Calculated volume per atom and density for crystals that contain zinc

The volume per atom and density of 16 crystals that contain zinc, calculated at the PBE level with VASP, are listed in the table. The mean atomic mass column is determined by the formula of each crystal, not by the calculations.

| crystal | volume per atom (Å³) | density (g/cm³) | mean atomic mass (u) |
|---|---|---|---|
| ZnBe2Te2Se (I4/mmm) | 25.2 | 4.6 | 70 |
| KZnF3 (Cm) | 14.1 | 3.8 | 32 |
| K2ScZnC6N6 (Fm-3m) | 22.3 | 1.6 | 22 |
| Mg2Zn3Te5 (R3m) | 31.4 | 4.7 | 88 |
| Zn4O (P-43m) | 14.7 | 6.3 | 56 |
| Zr4ZnPd (F-43m) | 21.0 | 7.1 | 89 |
| Zn2CdSe3 (P6mm) | 25.1 | 5.3 | 80 |
| ZnMo3 (P6_3/mmc) | 15.4 | 9.5 | 88 |
| SmZn3I2 (R-3m) | 26.3 | 6.3 | 100 |
| ZnBe4Te (Cm) | 14.6 | 4.3 | 38 |
| Zr2ZnN2 (P-3m1) | 16.6 | 5.5 | 55 |
| Zn5Ag2SiTe8 (Cm) | 30.4 | 5.4 | 99 |
| ZnSn2N2 (Cmmm) | 24.7 | 4.5 | 66 |
| Zn3O (ReO3 type) | 18.6 | 4.7 | 53 |
| ZnCd3Se2S2 (P6/mmm) | 25.1 | 5.2 | 78 |
| Zn3C (Cu3Au type) | 12.7 | 6.8 | 52 |

Among the crystals listed, Mg2Zn3Te5 exhibits the largest volume per atom, at 31.4 Å³, while Zn3C exhibits the smallest, at 12.7 Å³. In most cases, the mean atomic mass is higher where the volume per atom is larger. An exception is provided by ZnBe2Te2Se and Zr4ZnPd: ZnBe2Te2Se has the larger volume per atom (25.2 Å³ against 21.0 Å³), yet its mean atomic mass is lower (70 u against 89 u). The mean volume per atom is 25.4 Å³ for the 4 members that contain tellurium and 19.7 Å³ for the remainder of the set.